I calculated the band gaps of 9 crystals that contain silicon with PBE0@PBE, using GPAW, and collect the results in the table below. All calculations start from structures that I relaxed previously with PBEsol. The mean atomic mass follows from the formula and does not depend on the calculations.

```
crystal            band gap (eV)  mean atomic mass (u)
Si2CSO (Cc)                  4.5                    23
Si4GeC5 (P3m1)               3.1                    25
Na4SiCS6 (C2)                3.1                    27
HfSi3O8 (Pmmm)               4.4                    33
Zr2SiGeO8 (I-4)              7.0                    34
SnSiO4 (I4_1/amd)            4.9                    35
HfSiSn2O8 (Pm)               4.5                    48
Hf2SiGeO8 (P3m1)             6.3                    49
SiPbO4 (I-4m2)               2.2                    50
```

The calculated band gap is smallest for SiPbO4, with 2.2 eV, and largest for Zr2SiGeO8, with 7.0 eV. The mean atomic masses and band gaps in the table do not vary together in any evident manner. The 3 crystals that contain germanium have a mean band gap of 5.5 eV, compared with 3.9 eV for the remaining ones.